**Films that contain iron: work function and net spin moment per atom**

With LDA in SIESTA, we calculate the work function and net spin moment per atom of 12 films that contain iron and list them below. The structures come from an earlier relaxation with PBEsol.

| crystal | crystal structure | film | work function (eV) | net moment per atom (μB) |
|---|---|---|---|---|
| FeCo(110) | CsCl type | 5.9 Å | 4.9 | 2.2 |
| MnFe3NiPt(110) | P4mm | 5.4 Å | 4.7 | 2.2 |
| MnFe2Ni3(001) | P2/m | 6.1 Å | 5.0 | 1.7 |
| Al2Fe3Rh5(110) | – | 10 Å, Al at the surface | 4.9 | 1.3 |
| MnGaFeAs(001) | P2_1 | 14.0 Å | 4.6 | 0.9 |
| CaMnFeAs2(100) | I-4m2 | 5.7 Å | 3.6 | 0.9 |
| KFeCl3(001) | Pnma | 21.3 Å | 4.2 | 0.8 |
| AlFe(110) | CsCl type | 10.3 Å | 4.6 | 0.6 |
| Fe2Pd3Te5(11-20) | – | 10 Å, Fe at the surface | 4.6 | 0.4 |
| Fe2Sb3P(010) | – | 13 Å, P at the surface | 4.8 | 0.2 |
| NbFeCoSi(110) | F-43m | 6.2 Å | 4.3 | 0.0 |
| Fe3Te4S2(010) | – | 9 Å, S at the surface | 5.1 | 0.0 |

Here the work function gives no clear guide to the net spin moment per atom. Fe3Te4S2(010) has the largest work function in the table, 5.1 eV, and CaMnFeAs2(100) has the smallest work function, 3.6 eV.